## Calculated ionisation energy, electron affinity and band gap of films that contain oxygen

The table lists 7 films that contain oxygen together with their ionisation energy, electron affinity and band gap. All values were calculated with RPBE in GPAW. Before these calculations, all structures had been relaxed with PBE.

| crystal | crystal structure | film | ionisation energy (eV) | electron affinity (eV) | band gap (eV) |
|---|---|---|---|---|---|
| GeSnO4(100) | Cmmm | 16.3 Å | 7.71 | 7.1 | 0.6 |
| ZrSiO4(001) | I4_1/a | 8.0 Å | 7.25 | 3.4 | 3.8 |
| ZnCdO2(11-20) | P3m1 | 6.9 Å | 5.65 | 4.7 | 1.0 |
| In2O3(0001) | R-3c | 4.9 Å | 5.52 | 4.3 | 1.2 |
| ZrHfO4(010) | Pmmn | 5.4 Å | 4.73 | 2.1 | 2.6 |
| LaLuO3(11-20) | – | 8 Å, La at the surface | 3.94 | 1.3 | 2.6 |
| Cs3Na6B3S2O7(100) | – | 9 Å, S at the surface | 3.21 | 1.5 | 1.7 |

The electron affinity and the band gap are roughly opposed here. A larger electron affinity generally comes with a smaller band gap. An exception to the trend: ZrSiO4(001) has a larger electron affinity than Cs3Na6B3S2O7(100) (3.4 eV against 1.5 eV), but a larger band gap (3.8 eV against 1.7 eV).